Band gaps of crystals that contain zirconium

For 10 crystals that contain zirconium, the band gaps were calculated with HSE06 in VASP and collected in the table below. Before these calculations, all structures were relaxed with rev-vdW-DF2. The mean atomic mass in the table was not a result of the calculations but followed from the formula.

| crystal | structure | mean atomic mass (u) | band gap (eV) |
|---|---|---|---|
| Zr2Se3S | P3m1 | 75.24 | 0.93 |
| ZrHf2S6 | P-3m1 | 71.17 | 1.62 |
| ZrSn4Se2S8 | P3m1 | 65.37 | 1.29 |
| ZrPdS4 | P2/m | 54.31 | 0.63 |
| ZrNbVS6 | P3m1 | 47.49 | 0.00 |
| ZrPdSe4 | P2/m | 85.59 | 0.00 |
| PbZrO3 | P4mm | 69.28 | 3.25 |
| Zr3Te2Se4 | P-3m1 | 93.86 | 0.00 |
| Zr2Se3S | P-3m1 | 75.24 | 0.89 |
| ZrHfSnSe6 | P3m1 | 95.81 | 0.97 |

No clear connection between the band gap and the mean atomic mass appeared in these data.